### Crystals of space group P-62m that contain tin compared by volume per atom, lattice parameter c and density

We calculated the volume per atom, lattice parameter c and density of 6 crystals of space group P-62m that contain tin with PBE in CP2K, and the table summarizes the results.

\begin{tabular}{lrrr}
\hline
crystal & volume per atom (Å³) & c (Å) & density (g/cm³) \\
\hline
Ti6Sn2B & 17.17 & 3.45 & 5.755 \\
ScAgSn & 21.92 & 4.37 & 6.857 \\
Zr6Sn2B & 21.19 & 3.70 & 6.928 \\
LaPtSn & 24.66 & 4.23 & 10.160 \\
Hf6Sn2B & 20.28 & 3.63 & 12.001 \\
LuPtSn & 21.50 & 3.97 & 12.583 \\
\hline
\end{tabular}

Crystals with a larger volume per atom mostly have a larger lattice parameter c as well, though this is a tendency and not a strict rule. LaPtSn and ScAgSn go against this trend. LaPtSn has the larger volume per atom of the two (24.66 Å³ against 21.92 Å³), yet its lattice parameter c (4.23 Å) is smaller than that of ScAgSn (4.37 Å).

The volumes here come from PBE, which usually gives them slightly larger than measured. The densities are therefore slightly too low.